# The elastic constant C11 and shear modulus of some crystals that contain copper

The table lists the elastic constant C11 and shear modulus of 16 crystals that contain copper. All values were calculated with MACE-MPA-0 in MACE.

```
crystal	structure	C11 (GPa)	shear modulus (GPa)
Cu2ReMoO6	R-3	240.3	46.67
V7Cu	Im-3m	227.6	50.32
Sc2InCuO4	P-6m2	219.6	52.99
GaInNi2Cu2	P-6m2	214.1	36.53
TiAl2Cu	P4/mmm	199.7	78.08
Zn3Ni2Cu	P4/mmm	191.4	48.35
Zn2CuO3	I-4m2	172.6	25.70
InNi2CuSb	P3m1	170.8	45.27
ZrCu2Ag	Heusler	132.3	37.84
ZnCd2CuO4	P3m1	130.2	20.17
Ga3CuP2Se2	P-4m2	121.0	32.21
AlCu2Ag	P4mm	109.5	24.08
Fe5CuSe6	R-3	99.7	29.73
Mn2Cu2SbAs	P4mm	83.1	14.15
LiCuBi2S6	R3	79.9	12.91
HfZnCu2Se4	I-42m	73.4	14.75
```

The shear modulus and the elastic constant C11 tend to rise together. A crystal with a higher shear modulus usually has a higher elastic constant C11 too. TiAl2Cu does not fit the trend when compared with Cu2ReMoO6. It has the higher shear modulus of the two (78.08 GPa and 46.67 GPa). However, its elastic constant C11 is lower (199.7 GPa and 240.3 GPa).